The table lists the calculated minimum direct gap, formation energy and density of 10 crystals that contain silver, obtained with PBEsol in GPAW.

```
crystal      structure  minimum direct gap (eV)  formation energy (eV/atom)  density (g/cm³)
Na2AgSbBr6       Fm-3m                    1.834                     -0.9304            3.808
K2AgSbBr6        Fm-3m                    1.833                     -1.1252            3.920
CsRbInAgCl6      F-43m                    0.767                     -1.4340            3.932
K2AgBr3          P-3m1                    2.396                     -1.3440            3.937
Ag2SnCl6         Fm-3m                    1.500                     -0.5230            4.264
ScAgGe2O6          R-3                    2.109                     -1.8367            4.894
Zn2InAgSe4       I-42m                    0.407                     -0.5074            5.630
YZnAgP2           P3m1                    0.658                     -0.7227            5.766
Ag2GePbSe4         I-4                    0.961                     -0.1719            6.035
AlAgO2            R-3m                    2.773                     -1.9966            6.277
```

The density ranges from 3.808 g/cm³ for Na2AgSbBr6 to 6.277 g/cm³ for AlAgO2. Across the table, formation energy does not follow density in any evident way. The 3 crystals that contain bromine have a mean density of 3.888 g/cm³, the others one of 5.257 g/cm³.